Here are the distance to the site's neighbours and change in volume per atom of 15 point defects in crystals that contain chlorine, as obtained from MACE-MPA-0 calculations with MACE 0.3.16.

| crystal | crystal structure | defect | mean distance to neighbours (Å) | change in volume (%) |
|---|---|---|---|---|
| CaClF | P4/nmm | Rb-doped, cell of 24 atoms | 2.75 | 7.503 |
| Na4BrCl3 | Immm | 25% Mg, −0.75% biaxial strain in the (100) plane | 2.91 | 1.983 |
| PbSbClO2 | Cmcm | Cu-doped, cell of 30 atoms | 2.00 | -0.385 |
| Cs2LiCl3 | Cmcm | Se-doped, cell of 24 atoms | 2.56 | 2.726 |
| LaClO | P4/nmm | I-doped, cell of 48 atoms | 3.60 | 1.925 |
| Cs2Tl2Cl3F3 | R3m | Si-doped, cell of 30 atoms | 2.18 | 8.370 |
| LaTeCl | P4/nmm | 25% Ba | 3.33 | 5.919 |
| Na6MnCl8 | Fm-3m | 16.7% Mg | 2.61 | -2.318 |
| Li4NCl | C2/m | Mn-doped, −1.5% biaxial strain in the (10-10) plane, cell of 24 atoms | 2.13 | 1.574 |
| CsAuCl3 | I4/mmm | Zn-doped, cell of 30 atoms | 2.41 | -1.013 |
| Cu4I3Cl | P-42m | 16.7% S, −1% biaxial strain in the (001) plane | 2.22 | -3.472 |
| YBi2ClO4 | P4/mmm | 25% Cd | 2.22 | 0.514 |
| K4Br3Cl | Pm-3m | Se-doped, cell of 32 atoms | 3.19 | -1.458 |
| Ag2BrCl | R-3m | 25% Zn, −1.5% biaxial strain in the (0001) plane | 2.79 | -0.447 |
| Li4AgCl5 | I4/mmm | 20% Se | 2.82 | 5.598 |

In this table the change in volume per atom and the distance to the site's neighbours show no clear relation. Cu-doped PbSbClO2 sits at the low end with a distance to the site's neighbours of 2.00 Å, and I-doped LaClO at the high end with 3.60 Å.